Elastic constant C13 and density of states near the Fermi level for a set of crystals that contain molybdenum

LDA calculations in SIESTA give the elastic constant C13 and density of states near the Fermi level of the 11 crystals that contain molybdenum listed here. Unlike the other columns, the mean atomic mass comes from the formula alone.

<table>
<tr><th>crystal</th><th>structure</th><th>mean atomic mass (u)</th><th>C13 (GPa)</th><th>DOS within 0.2 eV of the Fermi level (states/eV per atom)</th></tr>
<tr><td>TaMoS4</td><td>P-6m2</td><td>68</td><td>11.9</td><td>0.39</td></tr>
<tr><td>PtMoTe4</td><td>P-6m2</td><td>134</td><td>32.5</td><td>0.40</td></tr>
<tr><td>ReMoO6</td><td>P4/mmm</td><td>47</td><td>50.0</td><td>0.15</td></tr>
<tr><td>Al4NiRhMo2</td><td>R-3m</td><td>58</td><td>137.7</td><td>1.07</td></tr>
<tr><td>MoSiC2</td><td>P-4m2</td><td>37</td><td>186.0</td><td>0.66</td></tr>
<tr><td>ZrMoN2</td><td>P-3m1</td><td>54</td><td>197.8</td><td>0.32</td></tr>
<tr><td>TiMoN2</td><td>P-3m1</td><td>43</td><td>202.8</td><td>0.27</td></tr>
<tr><td>ZrMoCN</td><td>R3m</td><td>53</td><td>204.0</td><td>0.36</td></tr>
<tr><td>ZrMoN2</td><td>P-6m2</td><td>54</td><td>241.9</td><td>0.56</td></tr>
<tr><td>WMoN2</td><td>P6_3/mmc</td><td>77</td><td>253.5</td><td>0.36</td></tr>
<tr><td>MoN</td><td>WC type</td><td>55</td><td>253.9</td><td>0.52</td></tr>
</table>

Across this table, elastic constant C13 and mean atomic mass are not clearly related. MoN has the highest elastic constant C13, 253.9 GPa, and TaMoS4 the lowest, 11.9 GPa. The 6 crystals that contain nitrogen have a mean elastic constant C13 of 225.7 GPa, the others one of 83.6 GPa.